The table lists the densities of states near the Fermi level of 12 crystals of space group Pmmm that contain ruthenium, which I calculated with PBEsol in Quantum ESPRESSO. Unlike the other columns, the mean atomic mass follows directly from the formula.

| crystal | DOS within 0.2 eV of the Fermi level (states/eV per atom) | mean atomic mass (u) |
|---|---|---|
| NiRhRu2 | 1.35 | 90.94 |
| Co3Ni2Ru | 1.26 | 65.88 |
| NiRu3 | 1.20 | 90.48 |
| Fe2PdRu | 1.05 | 79.80 |
| TiTaCo2Rh2Ru2 | 1.03 | 94.33 |
| TiCoPtRu | 0.96 | 100.74 |
| TaCoRhRu | 0.91 | 110.97 |
| NbCoRhRu | 0.89 | 88.95 |
| TaCoIrRu | 0.87 | 133.29 |
| Ta3NbRu4 | 0.84 | 130.00 |
| IrRuWMo | 0.76 | 143.27 |
| CoIrRuW | 0.52 | 134.02 |

The density of states near the Fermi level and the mean atomic mass tend to run against each other: a higher density of states near the Fermi level mostly comes with a lower mean atomic mass. This does not hold for NiRhRu2 and Fe2PdRu. With 1.35 states/eV per atom against 1.05 states/eV per atom, NiRhRu2 has the higher density of states near the Fermi level, yet its mean atomic mass is higher: 90.94 u against 79.80 u.

The highest density of states near the Fermi level I found is that of NiRhRu2 (1.35 states/eV per atom). The lowest density of states near the Fermi level is that of CoIrRuW (0.52 states/eV per atom). Averaged over the 3 crystals that contain nickel, the density of states near the Fermi level is 1.27 states/eV per atom, against 0.87 states/eV per atom for the rest.